For 14 crystals that contain platinum we ran rev-vdW-DF2 calculations in VASP. The table shows the resulting formation energy and volume per atom. We list the mean atomic mass for reference. It is obtained from the formula alone.

```
crystal,structure,formation energy (eV/atom),mean atomic mass (u),volume per atom (Å³)
PtGeSb2Te5,P3m1,-0.10,127.7,28.17
NbPtTe2Se2,P2/m,-0.36,116.9,25.21
Ti2PtTe4Se2,P3m1,-0.70,106.6,25.15
Pt3Te4Se2,R3,-0.37,139.3,23.57
ZrPtSe4,P2/m,-0.78,100.4,23.09
PtMo3Te3Se4S,Pm,-0.42,101.1,22.54
PtSnSe2S2,P2_1/m,-0.42,89.3,22.48
Pt2MoSe6,P-3m1,-0.34,106.7,21.04
TiPtSe2S2,P-3m1,-0.88,77.5,20.31
Pt2Se3S,Cm,-0.40,109.9,20.01
PtSeS,P2_1/m,-0.42,102.0,19.47
VPtS4,P2/m,-0.65,62.4,18.06
PtSi2SnC2,P3m1,-0.06,65.7,13.71
NiPtO4,P2/m,-0.71,53.0,10.88
```

On the whole, a higher mean atomic mass goes with a larger volume per atom in this table. Expect some exceptions. Not every pair follows this. For Pt2Se3S the mean atomic mass is 109.9 u and the volume per atom is 20.01 Å³. For ZrPtSe4 they are 100.4 u and 23.09 Å³. So the higher mean atomic mass here comes with the smaller volume per atom. Another exception is PtSeS: it has a higher mean atomic mass than PtSnSe2S2 (102.0 u versus 89.3 u), but its volume per atom is smaller (19.47 Å³ versus 22.48 Å³). The 5 crystals that contain tellurium have a mean volume per atom of 24.93 Å³. For the others the mean is 18.78 Å³.